## Selected crystals of space group Pmm2: calculated minimum direct gap, formation energy, density and volume per atom

The table lists the minimum direct gap, formation energy, density and volume per atom of 10 crystals of space group Pmm2, calculated with PBEsol in the unnamed code.

| crystal | minimum direct gap (eV) | formation energy (eV/atom) | density (g/cm³) | volume per atom (Å³) |
|---|---|---|---|---|
| ZrHf2TiO8 | 2.33 | −3.35 | 8.09 | 10.7 |
| Sr2LaNbO6 | 2.67 | −2.95 | 4.88 | 17.1 |
| Ba2TiSnO6 | 2.59 | −2.76 | 6.68 | 13.4 |
| BaSrHfPbO6 | 1.92 | −2.56 | 7.98 | 14.7 |
| HfTi2Pb3O9 | 2.27 | −2.44 | 8.74 | 13.2 |
| Sr2NbInS6 | 1.11 | −1.23 | 3.81 | 25.1 |
| Mg3HgTe3S | 1.07 | −0.71 | 4.63 | 30.8 |
| Al2GaInP4 | 1.52 | −0.43 | 3.50 | 21.5 |
| GaIn3P4 | 0.72 | −0.24 | 4.66 | 24.0 |
| Al5InSb6 | 1.03 | −0.11 | 4.52 | 30.0 |

A higher formation energy mostly goes with a smaller minimum direct gap in these crystals. Counter to this, Sr2LaNbO6 combines a higher formation energy than ZrHf2TiO8 (−2.95 eV/atom against −3.35 eV/atom) with a larger minimum direct gap (2.67 eV against 2.33 eV). The formation energy is highest for Al5InSb6 and lowest for ZrHf2TiO8, at −0.11 eV/atom and −3.35 eV/atom respectively.